## Table of minimum direct gap and formation energy for crystals that contain scandium

For 8 crystals that contain scandium I ran PBEsol calculations in GPAW. The table shows the resulting minimum direct gap and formation energy.

| crystal | minimum direct gap (eV) | formation energy (eV/atom) |
|---|---|---|
| ScInAu2S4 (P222_1) | 1.186 | −0.644 |
| ScBi3O6 (P3m1) | 1.619 | −1.697 |
| Na3ScF6 (Fm-3m) | 5.674 | −3.148 |
| Rb2ScInF6 (Fm-3m) | 3.622 | −3.011 |
| ScInPN (R3m) | 0.679 | −0.649 |
| ScAlP2 (P-4m2) | 1.251 | −0.681 |
| ScAl2InO6 (P-3m1) | 3.110 | −2.826 |
| K3ScF6 (Fm-3m) | 6.302 | −3.265 |

I get the largest minimum direct gap for K3ScF6, 6.302 eV, and the smallest minimum direct gap for ScInPN, 0.679 eV. As a rough trend, the entries with a larger minimum direct gap have a lower formation energy.

One case that doesn't fit is ScInAu2S4 compared with ScInPN. The minimum direct gap of ScInAu2S4 is 1.186 eV and that of ScInPN is 0.679 eV, but the formation energy of ScInAu2S4 (−0.644 eV/atom) is higher than the −0.649 eV/atom of ScInPN. I get a mean minimum direct gap of 5.199 eV for the 3 crystals that contain fluorine and 1.569 eV for all others.